Point defects in crystals that contain ruthenium compared by distance to the site's neighbours, density of states near the Fermi level and change in volume per atom

For 12 point defects in crystals that contain ruthenium, the table gives the distance to the site's neighbours, density of states near the Fermi level and change in volume per atom that PBEsol calculations in VASP yield.

| crystal | crystal structure | defect | mean distance to neighbours (Å) | DOS within 0.4 eV of the Fermi level (states/eV per atom) | change in volume (%) |
|---|---|---|---|---|---|
| NiRu2 | P-3m1 | 5.56% Co | 2.5827 | 1.3 | -1.0 |
| Ru2P | antifluorite | Ni-doped, cell of 24 atoms | 2.3826 | 1.1 | -0.9 |
| Ru | hcp | 6.25% Cu, +1.6% biaxial strain in the (0001) plane | 2.6850 | 0.9 | -0.3 |
| Ta2NbRu3 | P4/mmm | Sn-doped, cell of 24 atoms | 2.9299 | 0.9 | -0.3 |
| RuO2 | rutile | 25% N | 1.9110 | 0.8 | 0.4 |
| RuWO5 | Amm2 | 20% N | 1.8860 | 0.4 | 0.4 |
| Al7Cu2Ru5 | P4/mmm | 14.3% Ge | 2.7393 | 0.4 | 0.6 |
| AlRu | CsCl type | 3.7% Sc | 2.6572 | 0.7 | 0.7 |
| RuB2 | Pmmn | Ag-doped, cell of 48 atoms | 2.2679 | 0.3 | 0.8 |
| Al7Co2Cu2Ru4 | Cm | 25% Mo | 2.7902 | 0.6 | 1.5 |
| IrRuO4 | Cmmm | P-doped, −1.5% biaxial strain in the (100) plane, cell of 24 atoms | 2.1275 | 0.5 | 4.0 |
| PdRuSi4 | R-3m | 25% As | 2.7318 | 0.4 | 4.1 |

The density of states near the Fermi level and the change in volume per atom tend to move in opposite directions: a higher density of states near the Fermi level usually comes with a smaller change in volume per atom. Compare Al7Co2Cu2Ru4 with 25% Mo with RuWO5 with 20% N: the density of states near the Fermi level is 0.6 states/eV per atom for Al7Co2Cu2Ru4 with 25% Mo and 0.4 states/eV per atom for RuWO5 with 20% N, while the change in volume per atom is 1.5 % and 0.4 %. So the crystal with the higher density of states near the Fermi level here has the larger change in volume per atom. The comparison of P-doped IrRuO4 with Al7Cu2Ru5 with 14.3% Ge shows the same kind of departure. With 0.5 states/eV per atom against 0.4 states/eV per atom, P-doped IrRuO4 has the higher density of states near the Fermi level, but its change in volume per atom of 4.0 % is larger than that of Al7Cu2Ru5 with 14.3% Ge, which is 0.6 %. The lowest density of states near the Fermi level belongs to Ag-doped RuB2 (0.3 states/eV per atom), the highest density of states near the Fermi level to NiRu2 with 5.56% Co (1.3 states/eV per atom).